# Crystals that contain silicon and their calculated volume per atom, density and formation energy

The following table presents calculated values of the volume per atom, density and formation energy for 15 crystals that contain silicon. The calculations were performed in UPET 0.3.1 with PET-OMAD-S.

```
crystal,volume per atom (Å³),density (g/cm³),formation energy (eV/atom)
Ta3Al2Si2C3 (R3m),12.71,9.0,-0.3472
Zr2Hf2Si4Se3S (I4mm),17.44,7.3,-1.1718
SiPbAs2 (I-42d),24.64,6.5,0.0653
Si2GeSn3C6 (Cm),13.34,5.8,0.4773
Si3Ge6Sn2Pb (Cm),25.03,5.3,0.1092
ZrSi2 (Fddd),16.24,5.0,-0.6604
SiGeSn (Cm),25.25,4.8,0.0721
SiSn (P3m1),26.87,4.5,0.1406
ZrSi5Ge5C (Cm),20.07,4.2,0.0495
Si5SnC6 (P3m1),11.22,4.1,-0.0046
SiGeSe2S2 (P1),24.40,3.7,-0.4055
Si5Ge3 (P-43m),20.90,3.6,0.0094
Si5Ge3 (Pm),20.90,3.6,0.0086
Si2C (C222_1),12.15,3.1,0.3346
Si9C (I-4),17.53,2.5,0.0448
```

Of the crystals in the table, Ta3Al2Si2C3 has the highest density (9.0 g/cm³) and Si9C the lowest (2.5 g/cm³). There is no evident relation in this table between the formation energy of a crystal and its density.